Calculated ionisation energy, band gap and surface energy of films with (001) faces that contain oxygen

Below, 7 films with (001) faces that contain oxygen are compared by their ionisation energy, band gap and surface energy. Every entry is a calculated result, obtained with r2SCAN in GPAW.

| crystal | crystal structure | film | ionisation energy (eV) | band gap (eV) | surface energy (J/m²) |
|---|---|---|---|---|---|
| SiGeO4(001) | P2_1 | 14.1 Å | 8.395 | 3.57 | 1.77 |
| SnO2(001) | Pbcn | 13.1 Å | 7.549 | 1.12 | 1.75 |
| HfSnO4(001) | P2_1/m | 13.6 Å | 6.925 | 2.79 | 1.36 |
| TiO2(001) | P2_1/c | 5.0 Å | 7.809 | 3.20 | 0.84 |
| CdO(001) | rock salt | 7.1 Å | 4.983 | 0.27 | 0.79 |
| Ag4WO4(001) | I4/mmm | 7.3 Å | 5.045 | 0.15 | 0.56 |
| BaWO4(001) | I4_1/a | 6.3 Å | 7.052 | 5.07 | 0.43 |

The band gap ranges from 0.15 eV for Ag4WO4(001) to 5.07 eV for BaWO4(001). In general, the ionisation energy rises with the band gap, though not in every case. BaWO4(001) and TiO2(001) run against this tendency. BaWO4(001) has the larger band gap (5.07 eV against 3.20 eV), yet its ionisation energy is lower (7.052 eV against 7.809 eV).